The table below lists the maximum shift of a host atom and defect formation energy of 15 point defects in crystals that contain sulfur, calculated with PBEsol in GPAW.

| crystal | crystal structure | defect | max. shift of a host atom (Å) | defect formation energy (eV) |
|---|---|---|---|---|
| Zn4TeSe2S | Pm | S interstitial, cell of 33 atoms | 1.0 | 1.30 |
| K3Na3B2S6 | P-1 | Na vacancy (8-fold site), cell of 27 atoms | 0.6 | 3.01 |
| Al2S3 | R-3c | F interstitial, cell of 31 atoms | 0.6 | -0.35 |
| Ge4SeS7 | R3m | Ge vacancy (next to 6 S), cell of 23 atoms | 0.1 | 4.63 |
| Hf2SnS6 | – | S vacancy (next to 3 Hf), sheet, cell of 26 atoms | 0.5 | 2.68 |
| Cd2TeS | R3m | H interstitial, cell of 29 atoms | 0.9 | 1.27 |
| TiSeS | – | S-on-Se antisite, sheet, cell of 36 atoms | 0.0 | -0.32 |
| MnGa2S4 | I-4 | Ga vacancy (site 2 of 2), cell of 34 atoms | 0.5 | 3.67 |
| ZnCdSeS | P3m1 | H interstitial, cell of 37 atoms | 1.2 | 1.69 |
| Al2CS | R-3m | S-on-Al antisite, cell of 28 atoms | 0.2 | 3.26 |
| PbS2 | I4/mcm | Pb vacancy, cell of 23 atoms | 0.3 | 0.62 |
| ZnS | zinc blende | Zn vacancy, cell of 31 atoms | 0.1 | 2.43 |
| Zn2Cd2SeS3 | P3m1 | Cd interstitial, cell of 33 atoms | 0.5 | 2.24 |
| Ga6Te2Se3S | – | Se vacancy (site 2 of 2), sheet, cell of 35 atoms | 0.3 | 2.89 |
| Zn6TeSeS4 | P3m1 | S vacancy (site 1 of 4), cell of 35 atoms | 0.5 | 3.88 |

In this table there is no clear relation between the maximum shift of a host atom and the defect formation energy. The maximum shift of a host atom ranges from 0.0 Å for the S-on-Se antisite in TiSeS to 1.2 Å for the H interstitial in ZnCdSeS. We treat the defects as neutral and give their energies for exchange of atoms with the pure elements.